The following entries cover 9 point defects in crystals that contain tin. Their change in volume per atom and distance to the site's neighbours are calculated values, obtained with GFN1-xTB in tblite 0.8.0.

| crystal | crystal structure | defect | change in volume (%) | mean distance to neighbours (Å) |
|---|---|---|---|---|
| Si5SnC6 | Cm | Al-doped, cell of 24 atoms | 0.96 | 2.03 |
| SiGe4Sn3 | P-43m | B-doped, cell of 32 atoms | −4.21 | 2.18 |
| Si3Ge5Sn2 | Imm2 | 4% P | −1.03 | 2.41 |
| Ge3Sn | Pmn2_1 | Al-doped, cell of 32 atoms | −0.96 | 2.49 |
| Si4GeSn | P3m1 | As-doped, cell of 24 atoms | −0.43 | 2.50 |
| SiGe2Sn3 | P3m1 | 25% P | −1.95 | 2.53 |
| SiSn | R-3m | 25% Al | −3.88 | 2.56 |
| SiGe5Sn2 | P3m1 | 25% Sb | 0.40 | 2.65 |
| SiGe3Sn2 | P3m1 | Bi-doped, cell of 36 atoms | 0.41 | 2.72 |

At one end of the range stands Bi-doped SiGe3Sn2, with a distance to the site's neighbours of 2.72 Å. At the other stands Al-doped Si5SnC6, with 2.03 Å. The values give no sign of a systematic link between the distance to the site's neighbours and the change in volume per atom.